### Calculated ionisation energy and minimum direct gap for films with (110) faces

For 9 films with (110) faces, the ionisation energy and minimum direct gap were calculated at the LDA level using GPAW 26.7.0. The results are collected in the following table. All structures had been relaxed with PBE before these calculations were made.

```
crystal    crystal structure                    film  ionisation energy (eV)  minimum direct gap (eV)
GaSb(110)        zinc blende                  11.0 Å                    4.74                      0.5
InSb(110)        zinc blende                   9.3 Å                    4.79                      0.6
InAs(110)        zinc blende                   8.7 Å                    5.11                      0.7
HgTe(110)                  –  7 Å, Te at the surface                    5.11                      0.7
Sn(110)              diamond         4.7 Å, H-capped                    5.11                      1.3
CdS(110)         zinc blende                   4.2 Å                    6.24                      1.9
BN(110)                    –   9 Å, B at the surface                    6.82                      2.5
ZnS(110)         zinc blende                   3.9 Å                    6.38                      2.7
SiO2(110)             rutile                   6.0 Å                    8.43                      4.0
```

The ionisation energy and the minimum direct gap tend to rise together: where the ionisation energy is higher, the minimum direct gap is usually larger too. The trend does not hold for every pair. BN(110) has the higher ionisation energy (6.82 eV against 6.38 eV), yet its minimum direct gap is smaller than that of ZnS(110) (2.5 eV against 2.7 eV). The ionisation energy ranges from 4.74 eV for GaSb(110) to 8.43 eV for SiO2(110).